The density of states near the Fermi level and maximum atomic spin moment of 8 films with (110) faces were calculated with LDA in FLEUR and are gathered in the table that follows. Before these calculations, each structure was relaxed with PBEsol.

| crystal | crystal structure | film | DOS within 0.2 eV of the Fermi level (states/eV per atom) | max. spin moment of an atom (μB) |
|---|---|---|---|---|
| Co5Pd2(110) | – | 9 Å, Pd at the surface | 1.172 | 1.7 |
| MnZn(110) | CsCl type | 4.2 Å | 1.456 | 3.0 |
| AlCo2Pt(110) | – | 8 Å, Pt at the surface | 1.300 | 1.2 |
| V2MnFe(110) | P4/mmm | 4.0 Å | 1.110 | 0.0 |
| CoPt(110) | – | 8 Å, Co at the surface | 1.537 | 1.9 |
| Fe2PdPt(110) | Pmmm | 8.7 Å | 0.974 | 3.0 |
| CoNiPt2(110) | – | 8 Å, Ni at the surface | 1.438 | 1.8 |
| Fe2CoNi(110) | P4/mmm | 8.1 Å | 0.942 | 2.8 |

The highest density of states near the Fermi level in the set belongs to CoPt(110) (1.537 states/eV per atom), and the lowest belongs to Fe2CoNi(110) (0.942 states/eV per atom). Whatever the density of states near the Fermi level, the maximum atomic spin moment varies without any evident dependence on it in this set.